We calculated the maximum zone-centre phonon frequency without LO shift, minimum optical phonon frequency and mean nearest-neighbour distance of 13 crystals of space group R3m. The calculations used SevenNet-l3i5+D3(BJ) and were run in SevenNet.

| crystal | max. phonon at Γ, no LO shift (cm⁻¹) | min. optical phonon at Γ (cm⁻¹) | mean nearest-neighbour distance (Å) |
|---|---|---|---|
| BaMgTeSe | 203.89 | 76.3 | 2.972 |
| Cs2SnI3Cl3 | 268.76 | 13.1 | 2.917 |
| InTe | 190.93 | 28.2 | 2.830 |
| AlSbTeSe2 | 284.54 | 50.7 | 2.722 |
| Cd2SeS | 257.19 | 33.3 | 2.569 |
| As2Te2O | 289.87 | −326.2 | 2.567 |
| Ga3In4As7 | 236.58 | 25.1 | 2.537 |
| YAgI2F2 | 528.97 | −58.5 | 2.515 |
| AlInAs2 | 332.64 | 57.8 | 2.506 |
| ZnHgSeS | 273.83 | 33.0 | 2.454 |
| Al2SeS | 551.65 | 58.6 | 2.386 |
| ZnGaTlO4 | 580.11 | 69.7 | 2.017 |
| Ti3CO8 | 1192.48 | −171.5 | 1.623 |

As a tendency, the mean nearest-neighbour distance is smaller in crystals whose maximum zone-centre phonon frequency without LO shift is higher. AlSbTeSe2 and Ga3In4As7 go against this. AlSbTeSe2 has a higher maximum zone-centre phonon frequency without LO shift (284.54 cm⁻¹ against 236.58 cm⁻¹), yet its mean nearest-neighbour distance is larger (2.722 Å against 2.537 Å). At the top of the range in mean nearest-neighbour distance is BaMgTeSe, with 2.972 Å. At the bottom is Ti3CO8, with 1.623 Å. Some phonon frequencies in the table may be negative. These are imaginary frequencies, and they mean the structure is not stable in this form.